## Crystals of space group Pmma: Poisson's ratio, Debye temperature and minimum optical phonon frequency

For 7 crystals of space group Pmma, Poisson's ratio, Debye temperature and minimum optical phonon frequency were calculated with PBEsol using the unnamed plane-wave code. The results are listed below.

| crystal | Poisson's ratio | elastic Debye temperature (K) | min. optical phonon at Γ (cm⁻¹) |
|---|---|---|---|
| TaNbP2 | 0.3433 | 369 | −43.0 |
| TaNbC2 | 0.2933 | 558 | 117.5 |
| ZrTaN2 | 0.2679 | 577 | 108.0 |
| TaMoN2 | 0.2815 | 594 | 138.2 |
| TaNbN2 | 0.2404 | 649 | 135.6 |
| TaVB4 | 0.1996 | 815 | 128.6 |
| VCrB4 | 0.1955 | 1058 | 157.0 |

Values of Poisson's ratio range from 0.1955 for VCrB4 to 0.3433 for TaNbP2. Debye temperature generally runs against Poisson's ratio: crystals whose Poisson's ratio is higher mostly have a lower Debye temperature.

The tendency does not hold for TaMoN2 and ZrTaN2. With Poisson's ratio values of 0.2815 and 0.2679, the Debye temperature of TaMoN2 is higher: 594 K against 577 K. Of the crystals, 3 contain niobium. Their Poisson's ratio averages 0.2923, against 0.2361 for the remainder.

Read negative frequencies in the table as imaginary modes. A structure with an imaginary mode is not stable in the form listed.